For 9 crystals that contain bromine, mean nearest-neighbour distance, Young's modulus and Poisson's ratio were calculated with PBEsol using VASP 6.6.1. The results are given below.

```
crystal            structure  mean nearest-neighbour distance (Å)  Young's modulus (GPa)  Poisson's ratio
Na4IBr3                Pm-3m                               3.0282                     29             0.26
AlSnBrN2               I-4m2                               2.0310                    160             0.28
CsK3Br4                Pm-3m                               3.3896                     18             0.29
Zn6P3IBr2               P31m                               2.3671                     37             0.31
CsAuBr3               I4/mmm                               2.7437                     18             0.32
NaAgBr2                 R-3m                               2.8760                     29             0.35
Ca2PBr                 P-6m2                               2.8512                     31             0.36
TlPbBr3     cubic perovskite                               3.1526                     18             0.36
Mg6AsP2Br3               R32                               2.6411                     36             0.37
```

Where the mean nearest-neighbour distance is larger, the Young's modulus is usually lower. Na4IBr3 and CsAuBr3 do not follow this tendency. Na4IBr3 has the larger mean nearest-neighbour distance (3.0282 Å against 2.7437 Å), but its Young's modulus is higher (29 GPa against 18 GPa).